### Films that contain germanium: density of states near the Fermi level, work function and surface energy

Below are the density of states near the Fermi level, work function and surface energy for 10 films that contain germanium. I computed every value with PBEsol in GPAW.

```
crystal         crystal structure    film  DOS within 0.2 eV of the Fermi level (states/eV per atom)  work function (eV)  surface energy (J/m²)
CoCuGe2(100)               Pmn2_1   3.5 Å                                                       1.01                4.70                   1.44
Ti2SiGe3(001)                P2/c   6.5 Å                                                       0.82                4.11                   1.81
Ni4SiGe(100)               Pmn2_1   7.5 Å                                                       0.66                5.02                   1.97
Ti2Si3Ge(100)                  C2   4.2 Å                                                       0.65                4.29                   1.74
TaWGe4(100)                  Cmmm   9.4 Å                                                       0.64                4.31                   2.01
Ti2SiGe(100)               Pmn2_1   5.5 Å                                                       0.62                4.11                   1.92
NiPtGe2(010)               P2_1/m   7.2 Å                                                       0.52                4.74                   1.56
WGe2(100)                  I4/mmm  11.6 Å                                                       0.51                4.84                   2.21
MnPdGe(10-10)               P-62m  16.3 Å                                                       0.42                4.55                   1.63
Si3GeC2(11-20)               P3m1   4.9 Å                                                       0.30                4.50                   1.11
```

I checked whether the work function tracks the density of states near the Fermi level, and in this set it does not in any clear way.